The mean nearest-neighbour distance and density of crystals that contain nickel, as calculated

Here are 10 crystals that contain nickel with their mean nearest-neighbour distance and density, calculated with SevenNet-l3i5 using SevenNet. As for the mean atomic mass, that is taken from the formula rather than calculated.

```
crystal,mean atomic mass (u),mean nearest-neighbour distance (Å),density (g/cm³)
Na2NiO2 (Immm),27.3,2.08,3.55
Co3NiSi8 (I4/mmm),38.3,2.32,4.95
Ni2O3 (R-3c),33.1,1.96,5.78
Al2NiRu (P4mm),53.4,2.54,6.86
NiGe (CsCl type),65.7,2.56,8.46
Fe3Co4Ni (Amm2),57.7,2.45,8.58
Fe3Co4Ni5 (Pmm2),58.1,2.47,8.78
YbNiSb (half-Heusler),117.8,2.76,9.05
ZnNiAgPd (Cm),84.6,2.68,9.58
NiPtGe2 (Pmc2_1),99.8,2.43,10.90
```

On the whole, the mean nearest-neighbour distance rises with the mean atomic mass in this table. Compare NiPtGe2 with Al2NiRu. The mean atomic mass of NiPtGe2 is higher (99.8 u against 53.4 u), and still its mean nearest-neighbour distance of 2.43 Å is smaller than that of Al2NiRu, which is 2.54 Å. In terms of mean nearest-neighbour distance, the range runs from 1.96 Å for Ni2O3 up to 2.76 Å for YbNiSb.